Lattice parameter a and Young's modulus of crystals of space group F-43m that contain sulfur

Listed here are 12 crystals of space group F-43m that contain sulfur together with their lattice parameter a and Young's modulus. The values were computed with PET-OMat-S in UPET. The mean atomic mass in the table is not a result of the calculations. It follows directly from the chemical formula.

| crystal | mean atomic mass (u) | a (Å) | Young's modulus (GPa) |
|---|---|---|---|
| ReTeS | 115.29 | 10.15 | 106 |
| WSBr | 98.60 | 10.11 | 70 |
| MoTeS | 85.20 | 10.29 | 53 |
| GaW4S8 | 81.66 | 9.81 | 105 |
| LiLu4InS8 | 77.01 | 11.04 | 63 |
| LiLu4GaS8 | 73.79 | 10.89 | 66 |
| NiCuRh4S8 | 56.45 | 9.79 | 81 |
| ZnFeCo4S8 | 43.82 | 9.56 | 123 |
| MnZnCo4S8 | 43.75 | 9.64 | 106 |
| GaFe4S8 | 42.28 | 9.50 | 87 |
| Cr4GeS8 | 41.31 | 9.46 | 130 |
| Cr4AlS8 | 37.80 | 9.44 | 128 |

As a tendency, the crystals whose Young's modulus is higher show a smaller lattice parameter a. An exception is found in ReTeS and NiCuRh4S8: the Young's modulus of ReTeS is higher (106 GPa against 81 GPa), but its lattice parameter a of 10.15 Å is larger than the 9.79 Å of NiCuRh4S8. A further exception concerns MnZnCo4S8 and GaFe4S8. MnZnCo4S8 has the higher Young's modulus of the two (106 GPa against 87 GPa), yet its lattice parameter a is larger than that of GaFe4S8 (9.64 Å against 9.50 Å). The Young's modulus ranges from 53 GPa for MoTeS to 130 GPa for Cr4GeS8.